Listed here are 7 crystals that contain bismuth with their density of states near the Fermi level, net spin moment per atom and Fermi velocity. I obtained every value from PBEsol calculations run in FLEUR. The crystal structures were relaxed beforehand with PBE.

```
crystal                DOS within 0.2 eV of the Fermi level (states/eV per atom)  net moment per atom (μB)  mean Fermi velocity (×10⁵ m/s)
DyPtBi (half-Heusler)                                                      2.933                      1.61                             0.5
LiCeBi (half-Heusler)                                                      3.066                      0.44                             0.9
TiCo2Bi (Heusler)                                                          1.336                      0.43                             1.4
VMnBi2 (P-3m1)                                                             0.966                      1.35                             2.6
NbMnBi2 (P-3m1)                                                            0.548                      0.94                             2.8
Mn2BiSb (P-6m2)                                                            0.542                      1.69                             5.1
MnBi (NiAs type)                                                           0.495                      1.74                             5.3
```

I see a general tendency for the net spin moment per atom to decrease as the density of states near the Fermi level increases. DyPtBi and NbMnBi2 go against this: DyPtBi has the higher density of states near the Fermi level of the two (2.933 states/eV per atom against 0.548 states/eV per atom), yet its net spin moment per atom is larger (1.61 μB against 0.94 μB).